Consider 9 crystals that contain copper. For each of them, Young's modulus, elastic constant C13 and elastic constant C33 were calculated with PET-OMat-S, using UPET, and the results are collected in the table.

| crystal | Young's modulus (GPa) | C13 (GPa) | C33 (GPa) |
|---|---|---|---|
| NiCu3Pt2 (P-3m1) | 196 | 115.4 | 292.4 |
| Al4CoCu2Ir (P4mm) | 183 | 124.1 | 202.4 |
| Nb3AlCu2 (P4/mmm) | 140 | 122.7 | 198.7 |
| Mn2CoCuSn2 (P-6m2) | 41 | 40.4 | 161.3 |
| TiCuSn2O6 (R3) | 102 | 39.8 | 127.2 |
| CuAuBiSb (P3m1) | 46 | 55.5 | 117.1 |
| Cu6Te2SeS3 (P3m1) | 32 | 60.1 | 110.9 |
| TiCoCu2Se4 (I-42m) | 35 | 62.2 | 75.8 |
| Cd2Cu2N (P4/mmm) | 45 | 48.1 | 46.9 |

Reading down the column, NiCu3Pt2 has the highest Young's modulus, 196 GPa, and Cu6Te2SeS3 the lowest, 32 GPa. If the rows are compared pairwise, the one with the higher Young's modulus usually also has the higher elastic constant C33. CuAuBiSb runs against this trend. Its Young's modulus is higher than that of Mn2CoCuSn2 (46 GPa against 41 GPa), yet its elastic constant C33 is lower (117.1 GPa against 161.3 GPa).

As for making these crystals, the calculations leave the question open. Some of them exist only on paper.